The band gap and volume per atom shown here for 14 crystals of space group Cmmm that contain oxygen are calculated values. VASP 6.6.1 was used, with r2SCAN as the method. The mean atomic mass is not a calculated result but follows from the formula.

| crystal | mean atomic mass (u) | band gap (eV) | volume per atom (Å³) |
|---|---|---|---|
| Al4TeSeO4 | 38 | 0.00 | 12.998 |
| ZrNb3O8 | 41 | 0.00 | 10.437 |
| SiGe2PbO8 | 42 | 1.22 | 10.065 |
| VRu2WO8 | 47 | 0.00 | 10.497 |
| TaNb3O8 | 49 | 0.00 | 11.826 |
| Sr3HfNb2O9 | 51 | 0.00 | 13.392 |
| Ga4TeSeO4 | 55 | 0.00 | 14.204 |
| Zn2PbO4 | 57 | 0.27 | 12.625 |
| ReWO6 | 58 | 0.00 | 14.851 |
| ZnSn3O4 | 61 | 0.00 | 14.222 |
| WMoS2O2 | 63 | 0.00 | 14.386 |
| W3S7O2 | 67 | 0.00 | 24.664 |
| In4TeSeO4 | 73 | 0.00 | 17.021 |
| ZnHgO2 | 74 | 0.00 | 15.253 |

The largest volume per atom in the table is found for W3S7O2 (24.664 Å³), the smallest for SiGe2PbO8 (10.065 Å³). In general, the volume per atom is larger where the mean atomic mass is higher. An exception is found for VRu2WO8 and Al4TeSeO4: the mean atomic mass of VRu2WO8 is higher (47 u against 38 u), yet its volume per atom is smaller (10.497 Å³ against 12.998 Å³). The volume per atom increases at every step down the group in the series Al4TeSeO4 12.998 Å³, Ga4TeSeO4 14.204 Å³, In4TeSeO4 17.021 Å³.